Listed below are 13 crystals of three elements with their elastic constant C12, elastic constant C33 and shear modulus, each worked out in MACE with MACE-MPA-0.

```
crystal             C12 (GPa)  C33 (GPa)  shear modulus (GPa)
Tl3ICl2 (P-6m2)         16.79       32.8                  4.3
GaBiO4 (P3_121)         22.14       51.8                  4.9
Ba3Zr2Te7 (I4/mmm)      23.04       64.1                 16.0
AlIn4Sb5 (R3m)          29.40       78.4                 17.9
Si9Sn2C (P3)            45.45      126.3                 30.5
YAg3Si2 (P6/mmm)        74.01      138.1                 33.5
Ni4Te3Se (P-6m2)        91.04      147.3                 26.1
MgCdO2 (P4/mmm)         80.30      204.4                 63.5
Ti2InB (P6_3/mmc)       96.87      215.0                 55.8
YInN2 (R-3m)            99.22      235.2                 71.5
NbGaCo2 (P4/mmm)       129.66      254.0                 69.4
Co2RhW (P4/mmm)        186.21      471.6                159.4
TiCrC2 (R-3m)          158.15      519.6                167.7
```

- No crystal here goes above the shear modulus of TiCrC2, which is 167.7 GPa, or below that of Tl3ICl2, which is 4.3 GPa.
- If you sort the crystals by shear modulus, the elastic constant C33 generally climbs along with it, if not at every single step.
- Not all crystals follow this pattern. The shear modulus is higher for Si9Sn2C (30.5 GPa) than for Ni4Te3Se (26.1 GPa), whereas the elastic constant C33 of Si9Sn2C (126.3 GPa) is lower than that of Ni4Te3Se (147.3 GPa).